Listed below are 14 crystals of space group Pmm2 with their maximum atomic spin moment and formation energy, calculated in GPAW at the PBEsol level. The mean atomic mass requires no calculation. It is fixed by the formula.

| crystal | max. spin moment of an atom (μB) | mean atomic mass (u) | formation energy (eV/atom) |
|---|---|---|---|
| MnFe2Co3Ni6 | 2.7 | 58 | -0.0401 |
| Ti2NbCo8W | 0.3 | 70 | -0.2164 |
| Co3Cu2AgSn2 | 1.3 | 81 | 0.1012 |
| La4Mn3FeSi4 | 1.9 | 74 | -0.5327 |
| CrFeNiPt | 2.4 | 90 | -0.1091 |
| Co6Si5Ge | 0.4 | 47 | -0.4360 |
| Al5Ni2AgRu | 0.4 | 51 | -0.0299 |
| La2MnCoSiGe | 0.6 | 82 | -0.5767 |
| Co3Ni3Sn2 | 1.2 | 74 | -0.0639 |
| Al8Co3Cu3Pt2 | 0.6 | 61 | -0.5364 |
| MnFe3CoNiPt2 | 3.1 | 91 | -0.0509 |
| MnFe2Pd4Pt5 | 3.7 | 131 | -0.1810 |
| Al8Co3NiCu3Pt | 0.5 | 52 | -0.5080 |
| CrFePdPt | 2.8 | 102 | -0.1092 |

The maximum atomic spin moment ranges from 0.3 μB for Ti2NbCo8W to 3.7 μB for MnFe2Pd4Pt5. In most cases, a larger maximum atomic spin moment goes with a higher mean atomic mass. Compared with La2MnCoSiGe, MnFe2Co3Ni6 has a larger maximum atomic spin moment (2.7 μB against 0.6 μB) but a mean atomic mass that is lower (58 u against 82 u). This pair runs against the tendency. A mean maximum atomic spin moment of 2.8 μB is found for the 6 crystals that contain iron, compared with 0.7 μB for the rest.